Below are the elastic constant C12, lattice parameter a and elastic constant C44 of 6 crystals with the fcc structure. All values were calculated with optB86b-vdW in VASP.

```
crystal  C12 (GPa)   a (Å)  C44 (GPa)
In            39.6  4.7356       10.0
Au           151.0  4.1205       32.2
Ti           101.5  4.0724       58.1
Ru           244.4  3.7851      250.2
Cu           132.2  3.5998       83.2
Ni           170.0  3.4872      135.1
```

The lattice parameter a and the elastic constant C44 tend to move in opposite directions: a larger lattice parameter a usually goes with a lower elastic constant C44. Ru and Cu break the pattern. The lattice parameter a is 3.7851 Å for Ru and 3.5998 Å for Cu, yet the elastic constant C44 of Ru, 250.2 GPa, is higher than the 83.2 GPa of Cu. The lattice parameter a ranges from 3.4872 Å for Ni to 4.7356 Å for In.